Below you will find 9 crystals of space group R32, together with their density of states near the Fermi level, formation energy and lattice parameter a. These numbers were calculated using GPAW 26.7.0 and r2SCAN.

```
crystal   DOS within 0.2 eV of the Fermi level (states/eV per atom)  formation energy (eV/atom)   a (Å)
Au5Sn                                                          0.26                     -0.0200  5.1631
Cu5Sn                                                          0.27                      0.0402  4.6047
Mg5Au                                                          0.27                     -0.2033  5.3165
Ag5Sn                                                          0.27                      0.0141  5.1217
Mg5In                                                          0.38                     -0.0575  5.4545
Mg5Pb                                                          0.40                     -0.0314  5.5656
TaW2N3                                                         0.45                     -0.5509  5.0013
Ti2TaN3                                                        0.75                     -1.4616  5.0420
Nb3Ga2W3                                                       0.98                     -0.1014  7.1801
```

The density of states near the Fermi level and the formation energy tend to move in opposite directions in this table, although not without exception. Compared with Mg5Au, Mg5Pb has the higher density of states near the Fermi level (0.40 states/eV per atom against 0.27 states/eV per atom), yet its formation energy of -0.0314 eV/atom is higher than the -0.2033 eV/atom of Mg5Au. The mean density of states near the Fermi level is 0.27 states/eV per atom for the 3 crystals that contain tin, and 0.54 states/eV per atom for those that do not.